The following values of band gap, maximum zone-centre phonon frequency without LO shift, lattice parameter a and minimum optical phonon frequency for 9 crystals of space group P6_3/mmc that contain sulfur are calculated, not measured. The calculations used rVV10 as implemented in the unnamed plane-wave code.

| crystal | band gap (eV) | max. phonon at Γ, no LO shift (cm⁻¹) | a (Å) | min. optical phonon at Γ (cm⁻¹) |
|---|---|---|---|---|
| InS | 0.29 | 276.6 | 3.95 | 23.7 |
| MoS2 | 0.83 | 445.9 | 3.22 | 29.4 |
| AlS | 1.53 | 480.9 | 3.61 | 27.2 |
| SnS2 | 0.00 | 321.8 | 3.67 | -104.7 |
| WS2 | 0.94 | 418.2 | 3.21 | 23.9 |
| VS2 | 0.00 | 403.6 | 3.21 | 28.8 |
| GaS | 1.07 | 343.3 | 3.65 | 24.0 |
| TaS2 | 0.00 | 384.6 | 3.36 | 18.1 |
| TiS2 | 0.00 | 371.2 | 3.37 | 24.5 |

Along the series AlS 3.61 Å, GaS 3.65 Å, InS 3.95 Å, in which one element is replaced by the next down its group, the lattice parameter a rises at each step. There is a broad tendency for the lattice parameter a to fall as the maximum zone-centre phonon frequency without LO shift rises, with some exceptions. Compare AlS and VS2: the maximum zone-centre phonon frequency without LO shift is higher for AlS (480.9 cm⁻¹ as opposed to 403.6 cm⁻¹), yet the lattice parameter a of AlS is larger, at 3.61 Å against 3.21 Å. In this table of phonon frequencies, negative entries represent imaginary frequencies and point to an instability of the structure in its present form.